Elastic constant C12, Young's modulus and formation energy of crystals of space group P3m1

Listed below are 11 crystals of space group P3m1 together with their elastic constant C12, Young's modulus and formation energy. These quantities were computed at the LDA level, and CP2K 2026.2 was used for all calculations.

```
crystal   C12 (GPa)  Young's modulus (GPa)  formation energy (eV/atom)
Ti2Se3S          32                   78.8                       -1.27
NaInBr4          24                   27.1                       -1.14
NaInI4           24                   12.8                       -0.95
AlGaInN3        109                  222.6                       -0.83
GaAlP2           58                  129.0                       -0.52
SnSeS            35                   58.3                       -0.40
Ge2SnSe3         27                   80.5                       -0.27
Si3Ge            51                  154.3                        0.02
Ge2Sn            34                   98.4                        0.06
Ge7C             52                  142.2                        0.36
Si3Sn2C          53                  122.5                        0.40
```

The lowest Young's modulus is obtained for NaInI4, with 12.8 GPa, and the highest for AlGaInN3, with 222.6 GPa. A tendency for the elastic constant C12 to be higher in crystals whose Young's modulus is higher can be seen in the table. A deviation is observed for Ge2SnSe3 compared with SnSeS. Its Young's modulus is higher (80.5 GPa against 58.3 GPa), but its elastic constant C12 (27 GPa) is lower than that of SnSeS (35 GPa).